## Table of mean nearest-neighbour distance, electron affinity and ionisation energy for films that contain mercury

For 10 films that contain mercury, the table gives the mean nearest-neighbour distance, electron affinity and ionisation energy as we calculate them with PBEsol, using VASP.

```
crystal              crystal structure                    film  mean nearest-neighbour distance (Å)  electron affinity (eV)  ionisation energy (eV)
MgZnHg3Te5(100)                   Imm2                   9.1 Å                                2.718                    4.12                     5.1
Zn5Cd3Hg2O10(11-20)                  –  8 Å, Hg at the surface                                1.973                    5.08                     6.1
HgCdTe2(11-20)                     R3m                   4.6 Å                                2.743                    3.58                     5.2
HgPbS2(11-20)                      R3m                   6.1 Å                                2.511                    4.06                     5.4
KHgS(001)                         C2/m                   7.1 Å                                2.813                    1.94                     3.1
ZnCd2Hg2S5(100)                   Imm2                   6.1 Å                                2.431                    4.43                     5.6
Mg3Hg2SeS4(11-20)                  R3m                   4.1 Å                                2.413                    3.76                     5.8
Hg4TeSeS2(010)                      Cm                   4.3 Å                                2.523                    4.10                     5.3
KHgSe(001)                           –   7 Å, K at the surface                                2.925                    2.42                     3.3
ZnHgS2(11-20)                     P3m1                   7.9 Å                                2.330                    4.38                     5.9
```

KHgSe(001) has the largest mean nearest-neighbour distance in the table, 2.925 Å, and Zn5Cd3Hg2O10(11-20) has the smallest mean nearest-neighbour distance, 1.973 Å. Crystals with a higher ionisation energy mostly have a smaller mean nearest-neighbour distance. HgCdTe2(11-20) and MgZnHg3Te5(100) go against this tendency. The ionisation energy of HgCdTe2(11-20) is higher (5.2 eV against 5.1 eV), yet its mean nearest-neighbour distance is larger (2.743 Å against 2.718 Å).